Densities of states near the Fermi level of crystals of three elements

The densities of states near the Fermi level shown below were not measured but calculated, with PBE in CP2K, for 7 crystals of three elements. The geometry of each crystal was taken from a previous relaxation, which used PBEsol as its method. The mean atomic mass is listed only for comparison, since it can be found from the formula without any calculation.

```
crystal,DOS within 0.2 eV of the Fermi level (states/eV per atom),mean atomic mass (u)
W2Si3C5 (R3m),0.3,51.20
BaTaSe2 (P-6m2),0.5,119.06
Cr2WN3 (P-6m2),0.7,54.98
ZrHfN2 (C2/m),0.3,74.43
Si3Ge3C2 (Cm),0.1,40.77
PdRuSi4 (R-3m),0.3,53.30
In2Ni3Ag (P-6m2),0.6,85.60
```

Reading down the column, we find that the density of states near the Fermi level is highest for Cr2WN3, at 0.7 states/eV per atom, and lowest for Si3Ge3C2, at 0.1 states/eV per atom. As a rule of thumb for this table, a higher mean atomic mass mostly comes with a higher density of states near the Fermi level, even if not every pair of crystals follows it. The comparison of BaTaSe2 with Cr2WN3 goes against the trend. Although BaTaSe2 has the higher mean atomic mass of the two, 119.06 u rather than 54.98 u, its density of states near the Fermi level is lower: 0.5 states/eV per atom against 0.7 states/eV per atom. Averaged over the 3 crystals that contain silicon, the density of states near the Fermi level is 0.2 states/eV per atom. For all the other crystals, the average is 0.5 states/eV per atom.